## On the volume per atom, band gap and bulk modulus of crystals of space group P3m1

For 10 crystals of space group P3m1, the table gives the volume per atom, band gap and bulk modulus as calculated with optB88-vdW in CP2K 2026.2.

| crystal | volume per atom (Å³) | band gap (eV) | bulk modulus (GPa) |
|---|---|---|---|
| YAlInN3 | 12.196 | 1.597 | 174.48 |
| BaZrS3 | 25.946 | 1.214 | 62.72 |
| WMoSe2S2 | 19.746 | 0.844 | 54.86 |
| Mo2SeS3 | 18.964 | 0.680 | 57.43 |
| BaTiS3 | 24.156 | 0.670 | 62.05 |
| GaIn2Sb2As | 32.538 | 0.000 | 41.29 |
| GaInAsN | 20.062 | 0.000 | 66.15 |
| AlInBiAs | 31.692 | 0.000 | 42.40 |
| Al2PN | 15.262 | 0.000 | 110.38 |
| NbWTe2Se2 | 25.084 | 0.000 | 40.29 |

On the whole, a higher bulk modulus goes with a smaller volume per atom. The tendency does not hold for BaZrS3 and WMoSe2S2. Although BaZrS3 has a higher bulk modulus (62.72 GPa, compared with 54.86 GPa), its volume per atom is larger: 25.946 Å³ against 19.746 Å³.